We calculate the electron affinity, ionisation energy, band gap and surface energy of 11 films with (10-10) faces with r2SCAN in GPAW, and the following table reports the results.

| crystal | crystal structure | film | electron affinity (eV) | ionisation energy (eV) | band gap (eV) | surface energy (J/m²) |
|---|---|---|---|---|---|---|
| ZnSe(10-10) | P6_3mc | 3.4 Å | 3.34 | 6.0 | 2.66 | 0.326 |
| MgTe(10-10) | P6_422 | 14.2 Å | 3.87 | 6.0 | 2.10 | 0.422 |
| AlP(10-10) | wurtzite | 13.4 Å | 3.82 | 5.9 | 2.09 | 0.914 |
| HgTe(10-10) | wurtzite | 8.0 Å | 4.12 | 5.1 | 1.01 | 0.120 |
| AlAs(10-10) | wurtzite | 10.4 Å | 3.68 | 5.6 | 1.92 | 0.755 |
| InN(10-10) | wurtzite | 9.3 Å | 4.76 | 5.2 | 0.46 | 1.419 |
| ZnPbSeS(10-10) | P6_3mc | 10.2 Å | 4.02 | 5.4 | 1.42 | 0.214 |
| CdTe(10-10) | wurtzite | 15.9 Å | 3.99 | 5.5 | 1.55 | 0.246 |
| AlN(10-10) | wurtzite | 10.8 Å | 2.61 | 5.8 | 3.21 | 2.423 |
| LiAgCl2(10-10) | R-3m | 8.6 Å | 3.77 | 6.2 | 2.40 | 0.353 |
| InSb(10-10) | wurtzite | 8.0 Å | 3.85 | 4.8 | 0.96 | 0.376 |

For the ionisation energy, LiAgCl2(10-10) marks the upper end of the table at 6.2 eV, and InSb(10-10) marks the lower end at 4.8 eV. The table shows a general tendency for the band gap to rise as the ionisation energy rises. MgTe(10-10) and AlN(10-10) depart from the trend. With an ionisation energy of 6.0 eV, MgTe(10-10) exceeds AlN(10-10) (5.8 eV), yet the band gap of MgTe(10-10), 2.10 eV, is smaller than that of AlN(10-10), 3.21 eV.